For 7 crystals of space group Pmmn that contain sulfur, we calculated the lattice parameter a and density. The calculations used PBEsol and were carried out in the unnamed plane-wave code.

\begin{tabular}{lrr}
\hline
crystal & a (Å) & density (g/cm³) \\
\hline
HgTe4S & 5.999 & 6.9 \\
Hg2TeS & 3.978 & 9.8 \\
Nb2S5 & 4.565 & 3.0 \\
Ge2TeS & 3.965 & 5.6 \\
Pb2TeS & 4.343 & 8.1 \\
Cd2TeS & 3.955 & 6.8 \\
Sn2TeS & 4.242 & 6.0 \\
\hline
\end{tabular}

The lattice parameter a spans a range from 3.955 Å for Cd2TeS to 5.999 Å for HgTe4S. Knowing the density of a crystal here says little about its lattice parameter a. Take HgTe4S and Cd2TeS. Their density is almost equal, at 6.9 g/cm³ and 6.8 g/cm³. Yet the lattice parameter a is 5.999 Å for one and 3.955 Å for the other.